# Computed elastic constant C11, elastic constant C12, volume per atom and effective hole mass of crystals of space group R3m that contain arsenic

The following table collects the calculated elastic constant C11, elastic constant C12, volume per atom and effective hole mass of 17 crystals of space group R3m that contain arsenic. The calculations were carried out in VASP at the PBEsol level.

| crystal | C11 (GPa) | C12 (GPa) | volume per atom (Å³) | hole mass (mₑ) |
|---|---|---|---|---|
| InAsO3 | 157 | 104.8 | 15.60 | 2.11 |
| GaAsO3 | 219 | 125.2 | 12.44 | 1.57 |
| NaAsSe2 | 89 | 28.3 | 22.92 | 0.67 |
| Sn2AsP | 70 | 19.5 | 31.36 | 0.39 |
| Al5SbAs4 | 122 | 42.4 | 24.13 | 0.27 |
| Al5As4P | 137 | 48.2 | 22.41 | 0.26 |
| BaAsH | 61 | 21.5 | 24.98 | 0.26 |
| B5As2P3 | 367 | 61.3 | 12.37 | 0.26 |
| Al4SbAs3 | 120 | 41.5 | 24.45 | 0.25 |
| ZnAlAsSe | 121 | 45.2 | 22.65 | 0.23 |
| B2SbAs | 260 | 51.9 | 15.79 | 0.22 |
| GaBAsP | 203 | 49.1 | 16.75 | 0.22 |
| Al4Sb3As | 102 | 36.0 | 27.70 | 0.18 |
| Ga5As2P3 | 153 | 46.4 | 21.08 | 0.16 |
| Al2In3As3P2 | 117 | 44.2 | 24.92 | 0.15 |
| Al2Ga2SbAs3 | 119 | 42.7 | 24.25 | 0.09 |
| AlIn4As2P3 | 113 | 43.7 | 25.42 | 0.09 |

- The elastic constant C11 and the elastic constant C12 tend to rise together across the table.
- A counterexample is provided by Al5SbAs4 and Al2In3As3P2. The elastic constant C11 is 122 GPa for Al5SbAs4 and 117 GPa for Al2In3As3P2, so that of Al5SbAs4 is higher. The elastic constant C12 is 42.4 GPa for Al5SbAs4 and 44.2 GPa for Al2In3As3P2, so that of Al5SbAs4 is lower.
- The highest elastic constant C11 in the table belongs to B5As2P3, with 367 GPa, and the lowest to BaAsH, with 61 GPa.